### Crystals of three elements: formation energies

The table below gives the calculated formation energies of 9 crystals of three elements, obtained with PBE in VASP. The mean atomic mass column is derived from the formula and is not a result of the runs.

```
crystal,formation energy (eV/atom),mean atomic mass (u)
Mg2ZnO3 (C2/m),-2.26,27.0
Ti3WSi8 (Cm),-0.40,46.0
AlGa4P5 (R3m),-0.46,46.1
InI3O9 (P6_3),-0.61,49.2
Ga2MoB2 (Imm2),0.15,51.4
Ba7V6Al7 (P-3m1),0.26,72.8
Mo10Si3Ge3 (Fmm2),-0.26,78.9
Tm3Mn3Sb4 (Fdd2),-0.36,115.9
Hf9CoW4 (P6_3/mmc),-0.14,171.5
```

The formation energy generally follows the mean atomic mass: where one is higher, the other is usually higher. The tendency does not hold for Tm3Mn3Sb4 against Ga2MoB2: the mean atomic mass is higher for Tm3Mn3Sb4 (115.9 u against 51.4 u), whereas its formation energy is lower (-0.36 eV/atom against 0.15 eV/atom). At the top end, Ba7V6Al7 reaches a formation energy of 0.26 eV/atom, and at the bottom end Mg2ZnO3 has -2.26 eV/atom.